The table lists mean nearest-neighbour distance and density of states near the Fermi level for 8 films that contain silicon, calculated with PBEsol in VASP.

| crystal | crystal structure | film | mean nearest-neighbour distance (Å) | DOS within 0.2 eV of the Fermi level (states/eV per atom) |
|---|---|---|---|---|
| CrFeSi2(001) | P2_1 | 4.5 Å | 2.28 | 1.01 |
| Ti2SiGe3(100) | C2 | 4.3 Å | 2.55 | 0.75 |
| WSi2(110) | I4/mmm | 4.6 Å | 2.53 | 0.71 |
| Ni2Pt2SiGe(11-20) | P3m1 | 5.9 Å | 2.34 | 0.68 |
| CaSi2(11-20) | R-3m | 5.8 Å | 2.55 | 0.44 |
| Co3Ni2Si10(100) | C2/m | 10.9 Å | 2.27 | 0.38 |
| Cu3Au3Si2(100) | – | 7 Å, Au at the surface | 2.50 | 0.35 |
| MnSiSb2(11-20) | P3m1 | 4.0 Å | 2.55 | 0.32 |

These entries show no clear dependence of the mean nearest-neighbour distance on the density of states near the Fermi level.